Crystals of two elements: band gap and volume per atom

For 14 crystals of two elements, the band gap and volume per atom were calculated with r2SCANh using VASP 6.6.1, and the results are given below. The mean atomic mass was not a result of the calculations. It followed directly from the formula.

```
crystal             band gap (eV)  mean atomic mass (u)  volume per atom (Å³)
HgTe (zinc blende)            0.2                 164.1                35.169
InAs (zinc blende)            0.6                  94.9                28.155
CaSe (rock salt)              3.1                  59.5                26.209
ZnTe (P6_422)                 1.6                  96.5                25.790
InP (zinc blende)             1.6                  72.9                25.531
GaAs (zinc blende)            1.6                  72.3                22.545
BeTe (zinc blende)            2.8                  68.3                22.535
AlP (zinc blende)             2.4                  29.0                20.399
ZnS (P6_3mc)                  3.4                  48.7                19.552
La2O3 (P-3m1)                 5.1                  65.2                16.321
SrO (CsCl type)               4.1                  51.8                14.949
CeO2 (fluorite)               3.1                  57.4                13.223
BP (zinc blende)              2.0                  20.9                11.572
AlN (wurtzite)                5.7                  20.5                10.317
```

The calculated volume per atom was largest for HgTe (35.169 Å³) and smallest for AlN (10.317 Å³). A larger volume per atom generally went together with a higher mean atomic mass. One exception was CaSe: its volume per atom was larger than that of GaAs (26.209 Å³ against 22.545 Å³), yet its mean atomic mass was lower (59.5 u against 72.3 u). A further case was recorded for AlP and CeO2: although the volume per atom of AlP (20.399 Å³) was larger than that of CeO2 (13.223 Å³), the mean atomic mass of AlP (29.0 u) was lower than that of CeO2 (57.4 u).